### Films that contain oxygen and their calculated mean nearest-neighbour distance and surface energy

For 8 films that contain oxygen, the table gives the mean nearest-neighbour distance and surface energy. These are calculated values, obtained with CHGNet 0.3.0+D3(BJ) in the chgnet package.

```
crystal	crystal structure	film	mean nearest-neighbour distance (Å)	surface energy (J/m²)
HfO2(010)	Pca2_1	10.0 Å	2.057	1.88
ZrHfO4(010)	Pmmn	7.1 Å	2.032	1.15
Sr2NiWO6(100)	I4/m	8.4 Å	2.001	1.40
SrTiO3(100)	I4/mcm	11.0 Å	2.002	1.21
LiCoO2(11-20)	R-3m	7.1 Å	1.907	1.28
LiNbO3(0001)	R-3	18.9 Å	1.933	0.49
TaAlO4(001)	P2/c	4.9 Å	1.840	1.28
HfGeO4(100)	Cmmm	9.8 Å	1.914	1.13
```

The surface energy and the mean nearest-neighbour distance do not appear to be related in any clear way here.